For 9 crystals of four elements, the minimum direct gap and volume per atom were calculated with PBE, using SIESTA. The results are gathered in the table below. Unlike the other columns, the mean atomic mass does not come from the calculations but from the formula of each crystal.

| crystal | minimum direct gap (eV) | mean atomic mass (u) | volume per atom (Å³) |
|---|---|---|---|
| Cs2CuAuO2 (C2/m) | 1.5 | 93.06 | 29.0 |
| Ba2ScNbO6 (P4/mmm) | 0.6 | 50.85 | 14.3 |
| LaLuMgO4 (I4mm) | 3.0 | 57.45 | 13.0 |
| SrTi2PbO6 (P4/mmm) | 2.0 | 48.65 | 12.4 |
| YScAlN3 (P3m1) | 1.5 | 33.81 | 11.6 |
| AlGaCu2O4 (P-3m1) | 1.9 | 35.97 | 10.9 |
| SiGeSn2O8 (Cmm2) | 0.7 | 38.84 | 10.9 |
| MgZn4CdO6 (P2/m) | 1.1 | 41.19 | 10.7 |
| Li2TaAsO6 (R-3) | 2.7 | 36.57 | 10.0 |

If we compare the mean atomic mass with the volume per atom, we see a general tendency for a higher mean atomic mass to come with a larger volume per atom. An exception is MgZn4CdO6. Its mean atomic mass (41.19 u) is higher than that of YScAlN3 (33.81 u), while its volume per atom (10.7 Å³) is smaller than that of YScAlN3 (11.6 Å³). The volume per atom ranges from 10.0 Å³ for Li2TaAsO6 to 29.0 Å³ for Cs2CuAuO2.